# Table of shear modulus, Debye temperature and Poisson's ratio for crystals of space group P4/mmm

Here are 8 crystals of space group P4/mmm with their shear modulus, Debye temperature and Poisson's ratio, calculated with optPBE-vdW using VASP 6.6.1.

| crystal | shear modulus (GPa) | elastic Debye temperature (K) | Poisson's ratio |
|---|---|---|---|
| InCu2Au | 26.58 | 204 | 0.38 |
| MnIn2 | 35.95 | 264 | 0.24 |
| SrAgO2 | 47.55 | 371 | 0.28 |
| InAuPd2 | 49.05 | 255 | 0.33 |
| InNi2Au | 53.56 | 288 | 0.33 |
| MnGa2 | 60.50 | 394 | 0.23 |
| MnAl2 | 70.97 | 567 | 0.21 |
| TiVN2 | 168.54 | 857 | 0.26 |

- Looking at Debye temperature, TiVN2 comes out highest at 857 K and InCu2Au lowest at 204 K.
- Crystals with a higher shear modulus mostly have a higher Debye temperature as well, though not in every case.
- InAuPd2 and MnIn2 go the other way. The shear modulus is 49.05 GPa for InAuPd2 and 35.95 GPa for MnIn2, so higher for InAuPd2, but the Debye temperature of InAuPd2 is lower, 255 K against 264 K.
- The series MnAl2 567 K, MnGa2 394 K, MnIn2 264 K replaces one element by the next one down its group, and each step lowers the Debye temperature.
- On average, the Debye temperature is 253 K for the 4 crystals that contain indium and 547 K for the others.